## Mean nearest-neighbour distance and surface energy across films with (11-20) faces

The table below lists the mean nearest-neighbour distance and surface energy of 8 films with (11-20) faces, all calculated with PBE+D3 in CP2K 2026.2.

| crystal | crystal structure | film | mean nearest-neighbour distance (Å) | surface energy (J/m²) |
|---|---|---|---|---|
| InSb(11-20) | wurtzite | 9.4 Å | 2.845 | 0.44 |
| CdHgSeS(11-20) | R3m | 8.6 Å | 2.548 | 0.39 |
| HgCdTe2(11-20) | P3m1 | 9.2 Å | 2.805 | 0.25 |
| Ga2AsN(11-20) | R3m | 7.3 Å | 2.067 | 0.38 |
| GaInSbP(11-20) | R3m | 4.2 Å | 2.464 | 0.54 |
| BaGeF6(11-20) | R-3m | 3.7 Å | 1.954 | 0.37 |
| Cu2SeBr(11-20) | R3m | 3.9 Å | 2.329 | 0.47 |
| LaLuO3(11-20) | P3m1 | 7.5 Å | 2.191 | 1.27 |

Sorting by surface energy doesn't put the mean nearest-neighbour distance values in any recognisable order for this table.